### Effective electron mass and mean nearest-neighbour distance of sheets that contain molybdenum

Below you will find 9 sheets that contain molybdenum, together with their effective electron mass and mean nearest-neighbour distance. These numbers were calculated using GPAW and PBEsol.

| crystal | electron mass (mₑ) | mean nearest-neighbour distance (Å) |
|---|---|---|
| W3MoS8 | 0.39 | 2.397 |
| MoSeS | 0.51 | 2.435 |
| Mo4Te4SeS3 | 0.76 | 2.513 |
| Mo2Te2SeS | 0.77 | 2.520 |
| MoTe2 | 0.56 | 2.700 |
| W3MoSe2S6 | 0.47 | 2.415 |
| WMo3Se2S6 | 0.50 | 2.412 |
| WMoSe4 | 0.45 | 2.518 |
| Mo4Te4Se3S | 2.28 | 2.539 |

In most cases, a crystal whose mean nearest-neighbour distance is larger also has a larger effective electron mass. Compared with Mo2Te2SeS, MoTe2 has the larger mean nearest-neighbour distance (2.700 Å against 2.520 Å), yet its effective electron mass of 0.56 mₑ is smaller than the 0.77 mₑ of Mo2Te2SeS. The same thing happens with WMoSe4 and MoSeS. Although WMoSe4 has a larger mean nearest-neighbour distance than MoSeS (2.518 Å versus 2.435 Å), its effective electron mass is smaller (0.45 mₑ versus 0.51 mₑ).